## Table of formation energy and band gap on the k-point mesh for crystals that contain iron

I ran PBE+U calculations in VASP for 7 crystals that contain iron, and the table gives their formation energy and band gap on the k-point mesh. A gap below 0.1 eV counts as zero.

```
crystal             formation energy (eV/atom)  gap on the k-point mesh (eV)
RbFeB3O6 (P-1)                          −2.583                          3.57
Sr3Fe2Ge4O14 (C2)                       −2.447                          2.34
BaLaFe4O7 (P6_3mc)                      −2.215                          1.79
MnZnFe4O8 (F-43m)                       −1.796                          1.57
Ca4Fe6ReO16 (Fmm2)                      −2.209                          0.68
Mg3FeNi8O16 (R3m)                       −1.506                          0.00
FeCu4As2O10 (P-1)                       −1.284                          0.00
```

At the top of the formation energy range is FeCu4As2O10 with −1.284 eV/atom, and at the bottom is RbFeB3O6 with −2.583 eV/atom. Crystals with a larger band gap on the k-point mesh mostly have a lower formation energy. The tendency does not hold for MnZnFe4O8 and Ca4Fe6ReO16. With 1.57 eV against 0.68 eV, MnZnFe4O8 has the larger band gap on the k-point mesh, but its formation energy, −1.796 eV/atom, is higher than that of Ca4Fe6ReO16, −2.209 eV/atom.